## Mean nearest-neighbour distance and surface energy for films with (110) faces: calculated values

The following table holds calculated values of the mean nearest-neighbour distance and surface energy for 20 films with (110) faces. The calculations were done with SevenNet-l3i5 in SevenNet 0.13.0.

```
crystal       crystal structure    film  mean nearest-neighbour distance (Å)  surface energy (J/m²)
YSc2N3(110)              I4/mmm   4.6 Å                                2.185                    0.8
GaN(110)            zinc blende  11.1 Å                                1.932                    1.7
Ti(110)                     fcc  17.2 Å                                2.807                    1.4
WSi2(110)                I4/mmm  11.3 Å                                2.539                    1.7
AlP(110)            zinc blende   7.8 Å                                2.351                    0.9
AuPd(110)                P4/nmm   6.1 Å                                2.737                    1.2
TlBi(110)           zinc blende   5.0 Å                                3.001                    0.2
LiMg2Ag(110)            Heusler   7.1 Å                                2.847                    0.5
NiPt(110)                P4/mmm   5.8 Å                                2.630                    2.0
TiO2(110)                  C2/m   7.1 Å                                1.824                    0.5
AlPt(110)                P4/mmm  11.4 Å                                2.622                    1.0
PtRu2(110)                 C2/m   7.8 Å                                2.561                    2.4
InAs(110)           zinc blende  10.9 Å                                2.667                    0.4
BeTe(110)           zinc blende   7.9 Å                                2.387                    0.4
Fe3Ni(110)                Fm-3m   4.0 Å                                2.344                    1.4
CrAlMo(110)                I4mm   6.6 Å                                2.538                    1.9
SnPb2S3(110)             I4/mmm  11.9 Å                                2.692                    0.1
CdGeAs2(110)              I-42d   6.3 Å                                2.492                    0.5
NbC(110)            zinc blende   6.8 Å                                2.051                    1.7
HfRu(110)             CsCl type   4.5 Å                                2.515                    1.8
```

The surface energy is highest for PtRu2(110) (2.4 J/m²) and lowest for SnPb2S3(110) (0.1 J/m²). No clear relation between the mean nearest-neighbour distance and the surface energy can be seen in this table.